**Table of maximum zone-centre phonon frequency without LO shift, refractive index at 589 nm and extinction coefficient at 193 nm for crystals of four elements**

Calculations with PBEsol in VASP gave the maximum zone-centre phonon frequency without LO shift, refractive index at 589 nm and extinction coefficient at 193 nm shown below for 19 crystals of four elements.

| crystal | structure | max. phonon at Γ, no LO shift (cm⁻¹) | refractive index at 589 nm | extinction coefficient at 193 nm |
|---|---|---|---|---|
| BaHfN2O8 | P-3m1 | 1093 | 1.95 | 0.99 |
| CuCNO | P6_3mc | 2394 | 2.37 | 1.00 |
| La2ScAlO6 | R-3 | 722 | 2.33 | 1.02 |
| Mg4ZnSnO6 | P-3m1 | 631 | 1.94 | 0.94 |
| Cu2ZnSnSe4 | I-42m | 223 | 3.11 | 2.13 |
| ScAg2AsS4 | P2/m | 296 | 4.63 | 1.85 |
| Ba2HfTiO6 | Fm-3m | 789 | 2.56 | 1.45 |
| BaHfP2O8 | P-3m1 | 1177 | 1.82 | 0.54 |
| Mg4ZnCdO6 | P-3m1 | 642 | 2.11 | 0.54 |
| Ba2TaBiO6 | R-3 | 763 | 2.61 | 1.35 |
| Ba2TiTaO6 | Fm-3m | 735 | 1.75 | 0.92 |
| ScInAg2S4 | P2/m | 381 | 3.33 | 1.74 |
| AlGaAu2Se4 | I-4 | 331 | 3.09 | 1.84 |
| TiTaSn2O6 | Fm-3m | 803 | 2.35 | 1.95 |
| LaScAl2O6 | P-3m1 | 841 | 2.15 | 1.00 |
| CsCd4AsN2 | P4/mmm | 323 | 3.53 | 1.65 |
| CuTeCN | P6_3mc | 2168 | 2.70 | 1.42 |
| SrCaZr2O6 | P4/mmm | 803 | 2.26 | 1.69 |
| Sr2TaAlO6 | Fm-3m | 859 | 2.25 | 0.61 |

Most crystals with a higher refractive index at 589 nm also show a higher extinction coefficient at 193 nm. CsCd4AsN2 departs from the tendency relative to TiTaSn2O6: a higher refractive index at 589 nm (3.53 against 2.35) with a lower extinction coefficient at 193 nm (1.65 against 1.95). Ba2TaBiO6 also runs against the tendency. Its refractive index at 589 nm is higher than that of SrCaZr2O6 (2.61 against 2.26), yet its extinction coefficient at 193 nm is lower than that of SrCaZr2O6 (1.35 against 1.69). The extremes of refractive index at 589 nm are 4.63 for ScAg2AsS4 and 1.75 for Ba2TiTaO6. For the 13 crystals that contain oxygen, the mean refractive index at 589 nm is 2.19, compared with 3.40 for the others. With a refractive index at 589 nm of 2.37 for CuCNO and 2.35 for TiTaSn2O6, the two are almost equal in refractive index at 589 nm. Their extinction coefficient at 193 nm, at 1.00 and 1.95, is not.